The calculations used vdW-DF-cx as implemented in SIESTA. They were carried out for 7 crystals that contain scandium. The table gives the resulting longitudinal speed of sound, formation energy and Debye temperature. The mean atomic mass is not a result of the calculations. It follows from the formula.

```
crystal	structure	longitudinal speed of sound (km/s)	mean atomic mass (u)	formation energy (eV/atom)	elastic Debye temperature (K)
ScPdAs	half-Heusler	4.9	75	-1.05	305.1
Sc2GaInSe6	R3	4.4	75	-1.11	239.5
ScPdP	half-Heusler	5.7	61	-1.07	348.1
ScInN2	R-3m	7.2	47	-1.22	594.6
Sc2GaInS6	R3	5.7	47	-1.48	328.7
Sc2AlInN4	P4/mmm	8.4	36	-1.48	746.8
Sc2AlGaN4	P4/mmm	9.3	30	-1.57	859.1
```

Crystals with a higher longitudinal speed of sound mostly have a higher Debye temperature as well.